Calculated defect formation energy and gap between filled and empty levels for sulfur vacancies in crystals that contain sulfur

I ran r2SCAN calculations in VASP 6.6.1 for 9 sulfur vacancies in crystals that contain sulfur. The table gives their defect formation energy and gap between filled and empty levels.

```
crystal,crystal structure,defect,defect formation energy (eV),gap between filled and empty levels (eV)
Zn4SeS3,P3m1,"S vacancy (site 1 of 3), cell of 31 atoms",4.275,1.6
WSeS,–,"S vacancy, sheet, cell of 35 atoms",3.322,1.3
Zn3Hg2S5,R3m,"S vacancy (site 3 of 5), cell of 29 atoms",4.083,0.9
Mg2Pb2Se3S,Cm,"S vacancy (next to 2 Mg and 4 Pb), cell of 31 atoms",2.821,0.8
Na2Cu4S3,C2/m,"S vacancy (site 3 of 3), cell of 35 atoms",2.895,0.6
SnPbTeS,R3m,"S vacancy, cell of 27 atoms",2.278,0.3
SnS2,Fd-3m,"S vacancy, cell of 23 atoms",1.579,0.2
Pb6SeS5,P2/m,"S vacancy (site 3 of 3), cell of 23 atoms",2.529,0.2
SnPbSeS,Pmm2,"S vacancy, cell of 31 atoms",1.670,0.2
```

For defect formation energy, the S vacancy in Zn4SeS3 is at the top with 4.275 eV. The S vacancy in SnS2 is at the bottom with 1.579 eV. Crystals with a larger gap between filled and empty levels mostly have a higher defect formation energy as well. It is a tendency, not a strict rule.

The S vacancy in WSeS is one case that doesn't fit. Its gap between filled and empty levels of 1.3 eV is larger than the 0.9 eV of the S vacancy in Zn3Hg2S5. Its defect formation energy of 3.322 eV is lower than the 4.083 eV of the S vacancy in Zn3Hg2S5. Averaged over the 3 crystals that contain tin, the defect formation energy is 1.842 eV. For the rest it is 3.321 eV.

Each defect is neutral. Its energy is for atoms exchanged with the pure elements.